Table of longitudinal speed of sound, elastic constant C12, elastic constant C11 and Young's modulus for crystals of two elements

This table collects calculated longitudinal speed of sound, elastic constant C12, elastic constant C11 and Young's modulus for 9 crystals of two elements, obtained with PBEsol+D3(BJ) in GPAW.

| crystal | longitudinal speed of sound (km/s) | C12 (GPa) | C11 (GPa) | Young's modulus (GPa) |
|---|---|---|---|---|
| GaAs (wurtzite) | 4.963 | 52.77 | 138.3 | 106 |
| LiH (rock salt) | 11.151 | 7.85 | 109.9 | 109 |
| SrHg (CsCl type) | 2.819 | 30.28 | 56.7 | 52 |
| MgO (rock salt) | 9.778 | 88.27 | 329.0 | 322 |
| AlAs (wurtzite) | 5.795 | 55.66 | 132.8 | 97 |
| BaHg (CsCl type) | 2.586 | 25.71 | 49.3 | 46 |
| Al2Au (antifluorite) | 4.797 | 104.50 | 164.9 | 115 |
| CaHg (CsCl type) | 3.245 | 38.83 | 70.7 | 69 |
| GaBi (zinc blende) | 3.176 | 37.53 | 66.8 | 57 |

Crystals with a higher Young's modulus mostly have a higher longitudinal speed of sound as well, though not without exception. Compare Al2Au and AlAs: the Young's modulus is 115 GPa for Al2Au and 97 GPa for AlAs, yet the longitudinal speed of sound of Al2Au, 4.797 km/s, is lower than that of AlAs, 5.795 km/s. The longitudinal speed of sound ranges from 2.586 km/s for BaHg to 11.151 km/s for LiH.